Listed below are 8 crystals of space group P-6m2 that contain sulfur together with their density of states near the Fermi level, density, formation energy and volume per atom, as calculated in the unnamed code at the PBE+D3(BJ) level.

```
crystal	DOS within 0.2 eV of the Fermi level (states/eV per atom)	density (g/cm³)	formation energy (eV/atom)	volume per atom (Å³)
GaAuS2	0.282	5.934	-0.1721	23.14
VWS4	0.306	5.926	-0.9826	16.95
ReSnS4	0.379	6.104	-0.2753	19.64
TaWS4	0.386	7.537	-1.0577	18.10
NbWS4	0.423	6.213	-1.0531	18.04
NaGaSeS	0.472	3.422	-0.3410	24.72
NbReSe2S2	0.742	7.241	-0.6165	19.16
TaNbS4	0.811	5.894	-1.1753	18.88
```

Of the crystals listed, NaGaSeS has the largest volume per atom (24.72 Å³) and VWS4 the smallest (16.95 Å³). There is a tendency, rather than a strict rule, for a higher formation energy to accompany a larger volume per atom. One case running against this is VWS4, whose formation energy (-0.9826 eV/atom) exceeds that of TaNbS4 (-1.1753 eV/atom) while its volume per atom (16.95 Å³) is smaller than that of TaNbS4 (18.88 Å³). The mean volume per atom is 17.70 Å³ among the 3 crystals that contain tungsten and 21.11 Å³ among those that do not. The series VWS4 16.95 Å³, NbWS4 18.04 Å³, TaWS4 18.10 Å³ replaces one element by the next one down its group, and the volume per atom grows each time.